Computed maximum zone-centre phonon frequency without LO shift, mean nearest-neighbour distance, formation energy and minimum optical phonon frequency, crystals of space group P-3m1

Scope: 8 crystals of space group P-3m1. Quantities: maximum zone-centre phonon frequency without LO shift, mean nearest-neighbour distance, formation energy and minimum optical phonon frequency. Method: PET-OMat-S, run in UPET.

| crystal | max. phonon at Γ, no LO shift (cm⁻¹) | mean nearest-neighbour distance (Å) | formation energy (eV/atom) | min. optical phonon at Γ (cm⁻¹) |
|---|---|---|---|---|
| Hg3TeSe2 | 102.8 | 2.939 | -0.0199 | -72 |
| Au5Pd3Sn8 | 178.4 | 2.798 | -0.3171 | 23 |
| ScAuTe2 | 186.9 | 2.965 | -0.6839 | 37 |
| NiAgSb2 | 195.2 | 2.679 | -0.1236 | 86 |
| Fe2Co3Ge | 257.4 | 2.455 | -0.1325 | 86 |
| TiNb3Al2Cu6 | 262.9 | 2.630 | -0.0342 | 61 |
| Ti4Mo2BN | 643.1 | 2.320 | -0.4407 | -72 |
| Y2GaH9 | 1815.6 | 1.892 | -0.0622 | -291 |

- Of all entries, ScAuTe2 has the largest mean nearest-neighbour distance (2.965 Å). The smallest belongs to Y2GaH9 (1.892 Å).
- Sorting by mean nearest-neighbour distance shows a tendency: a larger mean nearest-neighbour distance is usually paired with a lower maximum zone-centre phonon frequency without LO shift.
- The tendency does not hold for ScAuTe2 and Hg3TeSe2. Although ScAuTe2 has the larger mean nearest-neighbour distance, 2.965 Å against 2.939 Å, its maximum zone-centre phonon frequency without LO shift of 186.9 cm⁻¹ is higher than the 102.8 cm⁻¹ of Hg3TeSe2.

Convention for the table: an imaginary phonon frequency is reported as a negative number. Its presence means the structure, in this form, is not stable.